The values in the table below are the minimum direct gap and effective hole mass of 14 crystals that contain nitrogen, calculated with PBE using CP2K 2026.2.

```
crystal     structure  minimum direct gap (eV)  hole mass (mₑ)
Si3N4          P6_3/m                     4.38           1.008
Sc4AlGa3N8        P-4                     2.68           3.738
HfGePb2N4          Cm                     2.32           0.801
Sc4Ga3BN8          Pm                     2.31           1.248
Sc2AlN3         P-3m1                     1.85           0.431
Hf2SiN4         I-42d                     1.77           0.972
GaInB2N4        P-42m                     1.74           0.469
ScGaInN3         P3m1                     1.46           0.675
Lu2Al3N5         Immm                     1.40           0.374
YAlGaN3          Imm2                     1.36           0.419
La4N3F3          P2/m                     1.05           1.200
TaCuN2           R-3m                     0.90           0.366
Sc7InN8          P2/m                     0.40           0.436
SrZn2N2         P-3m1                     0.37           0.177
```

The minimum direct gap follows the effective hole mass fairly well, in the sense that crystals whose effective hole mass is larger mostly have a larger minimum direct gap too. La4N3F3 and Sc2AlN3 go against the trend. With an effective hole mass of 1.200 mₑ, La4N3F3 lies above Sc2AlN3 at 0.431 mₑ, while its minimum direct gap is smaller, at 1.05 eV against 1.85 eV. Si3N4 comes out with the largest minimum direct gap in the table (4.38 eV), and SrZn2N2 with the smallest minimum direct gap (0.37 eV).